The table below holds calculated values of surface energy, minimum direct gap and electron affinity for 8 films with (110) faces that contain arsenic. All of them come from PBEsol runs in the unnamed code.

```
crystal         crystal structure    film  surface energy (J/m²)  minimum direct gap (eV)  electron affinity (eV)
Ga2AsP(110)                 I-42d   9.8 Å                   0.80                      1.1                     4.4
GaAlAs2(110)                I-42d  18.0 Å                   0.77                      1.3                     4.3
InAs(110)             zinc blende   8.6 Å                   0.54                      0.8                     4.1
AlAs(110)             zinc blende  14.1 Å                   0.82                      1.3                     4.6
AlGaInAs3(110)             C222_1  16.5 Å                   1.14                      0.4                     4.4
CdGeAs2(110)                I-42d  16.8 Å                   0.58                      0.5                     4.4
Sr2ZnAsP(110)              Cmc2_1   8.2 Å                   0.93                      1.1                     2.0
In2SbAs(110)                I-42d  13.4 Å                   0.49                      0.5                     4.2
```

Knowing the minimum direct gap tells us little about the surface energy here.